For 10 films with (11-20) faces, the ionisation energy, electron affinity and band gap were calculated with PBE. The calculations were done in SIESTA 5.4.2. The table shows the results. The structures used here come from an earlier relaxation with r2SCAN.

```
crystal,crystal structure,film,ionisation energy (eV),electron affinity (eV),band gap (eV)
Zn2SeS(11-20),P3m1,5.8 Å,5.9,3.0,2.945
AlInP2(11-20),R3m,4.0 Å,5.7,3.5,2.154
Zn5Te4Se(11-20),R3m,4.2 Å,5.5,2.7,2.814
AlGa2Sb2As(11-20),P3m1,8.5 Å,4.6,3.8,0.881
Si3Sn(11-20),P3m1,"10.0 Å, H-capped",4.5,3.3,1.168
SnPbSe2(11-20),R-3m,8.7 Å,4.5,3.5,0.985
NaLuS2(11-20),R-3m,5.8 Å,4.3,2.5,1.721
BaCd2P2(11-20),P-3m1,4.5 Å,3.7,2.3,1.325
Ba2PCl(11-20),R-3m,6.9 Å,2.2,1.6,0.612
Rb2PdC2(11-20),P-3m1,10.7 Å,2.0,0.5,1.514
```

The ionisation energy ranges from 2.0 eV for Rb2PdC2(11-20) to 5.9 eV for Zn2SeS(11-20). When the electron affinity is larger, the ionisation energy is usually higher too. The trend does not hold for AlGa2Sb2As(11-20) and Zn2SeS(11-20). AlGa2Sb2As(11-20) has an electron affinity of 3.8 eV, while Zn2SeS(11-20) has 3.0 eV. However, AlGa2Sb2As(11-20) has an ionisation energy of 4.6 eV, which is lower than the 5.9 eV of Zn2SeS(11-20). Of the crystals in the table, 3 contain selenium. Their mean ionisation energy is 5.3 eV. The mean ionisation energy of all others is 3.9 eV.